For 9 crystals that contain nitrogen, the shear modulus and Poisson's ratio were calculated with MACE-MPA-0 using MACE, and the results are gathered in the following table.

| crystal | structure | shear modulus (GPa) | Poisson's ratio |
|---|---|---|---|
| HfTi3N4 | Pm-3m | 149 | 0.26 |
| TiNbN2 | Fd-3m | 128 | 0.31 |
| TiVCo6N2 | Fm-3m | 120 | 0.28 |
| HfV4CN4 | R3m | 109 | 0.31 |
| Zr3NbW2N6 | Cm | 99 | 0.34 |
| ZrV3N4 | Cmmm | 90 | 0.33 |
| Hf5Si4N | R-3m | 48 | 0.35 |
| SrTiN2 | P4/nmm | 41 | 0.34 |
| NbMoN | P3m1 | 32 | 0.44 |

Broadly speaking, the shear modulus falls as the Poisson's ratio rises in this set, so that crystals with a higher Poisson's ratio mostly show a lower shear modulus. An exception can be seen in TiNbN2 compared with TiVCo6N2, since TiNbN2 has a higher Poisson's ratio (0.31 as opposed to 0.28) but a higher shear modulus (128 GPa as opposed to 120 GPa).

Of all the crystals listed, NbMoN shows the highest Poisson's ratio (0.44), while the lowest Poisson's ratio belongs to HfTi3N4 (0.26). The 4 crystals that contain titanium have a mean Poisson's ratio of 0.30, while the remaining ones have a mean of 0.35.